The table lists the density, volume per atom and band gap of 7 crystals of space group Cmc2_1, calculated with rev-vdW-DF2 in VASP. The mean atomic mass is not a calculated result but follows directly from the formula.

```
crystal,density (g/cm³),volume per atom (Å³),mean atomic mass (u),band gap (eV)
GeSnTe4,6.3,31.00,117.0,0.00
SbAs,6.1,26.67,98.3,0.00
SiTe,4.6,28.23,77.8,0.33
GeSn3Se4,5.9,26.40,93.1,0.60
In2Te5,5.9,34.74,123.9,0.62
SnS,5.1,24.51,75.4,0.64
H2O,1.0,9.71,6.0,5.29
```

GeSnTe4 shows the highest density in the table, 6.3 g/cm³, while H2O shows the lowest, 1.0 g/cm³. Crystals with a higher density mostly have a higher mean atomic mass as well.

SbAs and In2Te5 run against this tendency. The density is 6.1 g/cm³ for SbAs and 5.9 g/cm³ for In2Te5, but the mean atomic mass of SbAs, 98.3 u, is lower than that of In2Te5, 123.9 u. The lower density of In2Te5 comes from its volume per atom of 34.74 Å³, compared with 26.67 Å³ for SbAs. This outweighs its heavier atoms.